Computed volume per atom, density and formation energy for a set of crystals of two elements

Table 1 gives calculated values of volume per atom, density and formation energy for 13 crystals of two elements. The calculations used PBE and were run in VASP. Mean atomic masses are fixed by the composition. They do not depend on the calculations.

| crystal | mean atomic mass (u) | volume per atom (Å³) | density (g/cm³) | formation energy (eV/atom) |
|---|---|---|---|---|
| Li2As3 (C2/m) | 47.7 | 22.7 | 3.485 | −0.2779 |
| Ni4N (R-3m) | 49.8 | 10.1 | 8.143 | 0.2919 |
| Li3Pb (Fm-3m) | 57.0 | 19.0 | 4.985 | −0.3165 |
| Sn3P4 (P6_3/m) | 68.6 | 30.2 | 3.771 | 0.2429 |
| TiSe2 (P4_2/nmc) | 68.6 | 21.6 | 5.286 | −0.7567 |
| Ti3Ta (Fm-3m) | 81.1 | 17.4 | 7.750 | 0.0964 |
| KI (CsCl type) | 83.0 | 41.0 | 3.362 | −1.5219 |
| LiAu (CsCl type) | 102.0 | 15.2 | 11.155 | −0.5490 |
| InCd (Cmmm) | 113.6 | 25.3 | 7.445 | 0.0275 |
| SnSb (NiAs type) | 120.2 | 30.0 | 6.656 | 0.0259 |
| W2C (Pbcn) | 126.6 | 12.6 | 16.631 | −0.0646 |
| NbIr (P4/mmm) | 142.6 | 16.0 | 14.763 | −0.5496 |
| W3Mo (Fm-3m) | 161.9 | 16.1 | 16.732 | −0.0049 |

KI shows the largest volume per atom in the table, with 41.0 Å³. Ni4N lies at the other end, with 10.1 Å³. Where the density is higher, the volume per atom is usually smaller.

The trend does not hold for W3Mo relative to Ni4N. The density is higher for W3Mo (16.732 g/cm³) than for Ni4N (8.143 g/cm³). The volume per atom of W3Mo (16.1 Å³) is nonetheless larger than that of Ni4N (10.1 Å³). Although the atoms of W3Mo occupy more room than those of Ni4N, W3Mo is denser. The reason is its mean atomic mass of 161.9 u, compared with 49.8 u. Density is this mass divided by the volume per atom.